# Comparing substitution energy, change in volume per atom and distance to the site's neighbours across point defects in crystals that contain oxygen

Below, the table shows the substitution energy, change in volume per atom and distance to the site's neighbours of 8 point defects in crystals that contain oxygen, as we calculate them with MACE-MPA-0 in MACE.

| crystal | crystal structure | defect | substitution energy (eV) | change in volume (%) | mean distance to neighbours (Å) |
|---|---|---|---|---|---|
| Zn2Al3InO8 | Cm | Li-doped, cell of 28 atoms | 0.0 | -0.5 | 1.988 |
| ScInO3 | R32 | Ge-doped, cell of 40 atoms | 0.3 | -2.0 | 2.003 |
| HfSiGe2O8 | Pmmm | Ga-doped, cell of 36 atoms | 0.4 | 0.8 | 2.012 |
| GaBO3 | R-3c | Be-doped, cell of 40 atoms | 1.6 | 0.9 | 1.530 |
| NaLiNb2O6 | R3 | Hg-doped, cell of 40 atoms | 3.9 | 2.1 | 2.441 |
| CaLaAlO4 | I4mm | Ge-doped, cell of 35 atoms | 4.5 | 0.9 | 1.890 |
| MgTi2O5 | Cmcm | Ag-doped, cell of 48 atoms | 6.2 | 1.6 | 2.309 |
| GdTaO4 | C2/c | P-doped, cell of 24 atoms | 7.0 | 4.1 | 2.353 |

The change in volume per atom ranges from -2.0 % for Ge-doped ScInO3 up to 4.1 % for P-doped GdTaO4. The substitution energy and the change in volume per atom mostly rise together: a higher substitution energy usually comes with a larger change in volume per atom. Compared with Li-doped Zn2Al3InO8, Ge-doped ScInO3 goes against the trend. It has a higher substitution energy, 0.3 eV instead of 0.0 eV, and still its change in volume per atom of -2.0 % is smaller than the -0.5 % of Li-doped Zn2Al3InO8.

These energies describe neutral defects, with atoms exchanged with the pure elements.